### Crystals that contain iodine: elastic constant C44 and shear modulus

Using UPET with PET-MAD-S 1.6+D3(BJ), we computed the elastic constant C44 and shear modulus of 13 crystals that contain iodine. The table summarizes the results. Mean atomic mass is set by the formula alone and is not a calculated quantity.

```
crystal	structure	mean atomic mass (u)	C44 (GPa)	shear modulus (GPa)
MgZnAsI	P3m1	72.9	4	12
Ag4I3Cl	P3m1	106.0	5	6
MgI2	R-3m	92.7	6	11
BiSbI6	R3	136.5	6	7
MgZn3I8	P-3m1	103.0	6	11
Mg3ZnI8	P-3m1	96.1	6	11
ZnCdAsI	R3m	94.9	6	12
Ag4I3Cl	Pm-3m	106.0	9	12
AuI	P4_2/ncm	161.9	9	7
Zn2PI	R3m	72.2	10	20
AsTeI	P3m1	109.8	11	14
HfPI	P3m1	112.1	11	22
PTeI	P3m1	95.2	11	16
```

Crystals with a higher shear modulus tend to have a higher elastic constant C44 as well. Compare MgZnAsI and AuI: MgZnAsI has the higher shear modulus, 12 GPa against 7 GPa, yet its elastic constant C44 of 4 GPa is lower than the 9 GPa found for AuI.